Computed minimum optical phonon frequency, maximum zone-centre phonon frequency without LO shift and Fermi velocity for a set of crystals that contain chromium

This section reports the minimum optical phonon frequency, maximum zone-centre phonon frequency without LO shift and Fermi velocity of 8 crystals that contain chromium. The values were calculated with SIESTA, using PBE.

```
crystal   structure  min. optical phonon at Γ (cm⁻¹)  max. phonon at Γ, no LO shift (cm⁻¹)  mean Fermi velocity (×10⁵ m/s)
CrH2       fluorite                          1104.28                                  1351                             3.2
CrMoN2         Pmm2                           169.82                                   625                             3.4
ZrCrN2        P-6m2                          -125.67                                   607                             4.2
CrN         WC type                           557.60                                   577                             3.3
LiCrRu2     Heusler                            89.00                                   514                             3.5
ScCrMo2        P2/m                           143.57                                   282                             3.4
ZrCrMo2        P2/m                           154.37                                   253                             4.5
CrIr3    Cu3Au type                           122.43                                   174                             5.6
```

Of the crystals listed, CrIr3 has the highest Fermi velocity, 5.6 ×10⁵ m/s, and CrH2 has the lowest Fermi velocity, 3.2 ×10⁵ m/s. An inverse relation between Fermi velocity and maximum zone-centre phonon frequency without LO shift is observed: a higher Fermi velocity mostly goes with a lower maximum zone-centre phonon frequency without LO shift. A counterexample is ZrCrN2, whose Fermi velocity (4.2 ×10⁵ m/s) is higher than that of ScCrMo2 (3.4 ×10⁵ m/s) but whose maximum zone-centre phonon frequency without LO shift (607 cm⁻¹) is higher than the value for ScCrMo2 (282 cm⁻¹). A negative entry in the phonon frequency table is to be read as an imaginary frequency, which shows that the structure is unstable in this form.